**Densities of states near the Fermi level in a set of crystals of two elements**

The table gives calculated densities of states near the Fermi level for 9 crystals of two elements. The calculations were done in FLEUR at the PBEsol level. The structures we used were relaxed beforehand with a different method, r2SCAN. Only the mean atomic mass is not a calculated result here. It follows from the formula alone.

```
crystal             mean atomic mass (u)  DOS within 0.2 eV of the Fermi level (states/eV per atom)
La3Pb (Cu3Au type)                155.98                                                      1.449
Ti3Ir (Pm-3n)                      83.96                                                      1.383
V3W5 (Im-3m)                      134.00                                                      0.547
MoP (Pnma)                         63.46                                                      0.517
Al7Ru (Cmmm)                       36.24                                                      0.474
Ti2N (I4_1/amd)                    36.58                                                      0.423
In3Au2 (P-3m1)                    147.68                                                      0.385
Al5Ni (P2/m)                       32.27                                                      0.376
CdAu5 (F-43m)                     182.88                                                      0.253
```

La3Pb comes out with the highest density of states near the Fermi level in the table, 1.449 states/eV per atom, while CdAu5 has the lowest, 0.253 states/eV per atom. We looked for a link between the density of states near the Fermi level and the mean atomic mass, but in this table there is no clear one.